# Data: change in volume per atom and distance to the site's neighbours of point defects in crystals that contain tellurium

For each of 8 point defects in crystals that contain tellurium, the table gives change in volume per atom and distance to the site's neighbours. These are MACE-MPA-0+D3(BJ) results obtained with MACE.

```json
[
  {"crystal": "Bi2Sb2Te3Se3", "crystal structure": "R3m", "defect": "11.1% I", "change in volume (%)": 0.79, "mean distance to neighbours (Å)": 3.154},
  {"crystal": "MgTe", "crystal structure": "wurtzite", "defect": "25% Ga", "change in volume (%)": -1.18, "mean distance to neighbours (Å)": 2.726},
  {"crystal": "Ga3Te2Se", "crystal structure": "C2/m", "defect": "Cd-doped, cell of 36 atoms", "change in volume (%)": 1.44, "mean distance to neighbours (Å)": 2.719},
  {"crystal": "MgCdTe2", "crystal structure": "R3m", "defect": "Al-doped, cell of 28 atoms", "change in volume (%)": -2.37, "mean distance to neighbours (Å)": 2.639},
  {"crystal": "Cd8Te3Se5", "crystal structure": "Cm", "defect": "S-doped, cell of 32 atoms", "change in volume (%)": -0.85, "mean distance to neighbours (Å)": 2.600},
  {"crystal": "Ga4Te3S", "crystal structure": "Cm", "defect": "Zn-doped, cell of 32 atoms", "change in volume (%)": 0.27, "mean distance to neighbours (Å)": 2.594},
  {"crystal": "Al2Ga6TeSe7", "crystal structure": "P3m1", "defect": "25% Si", "change in volume (%)": -0.35, "mean distance to neighbours (Å)": 2.417},
  {"crystal": "Mo2TeSeS2", "crystal structure": "P3m1", "defect": "Ta-doped, −3% biaxial strain in the (0001) plane, cell of 24 atoms", "change in volume (%)": 0.24, "mean distance to neighbours (Å)": 2.405}
]
```

Bi2Sb2Te3Se3 with 11.1% I has the largest distance to the site's neighbours in the table (3.154 Å), Ta-doped Mo2TeSeS2 the smallest (2.405 Å). Change in volume per atom and distance to the site's neighbours show no clear relation in this table.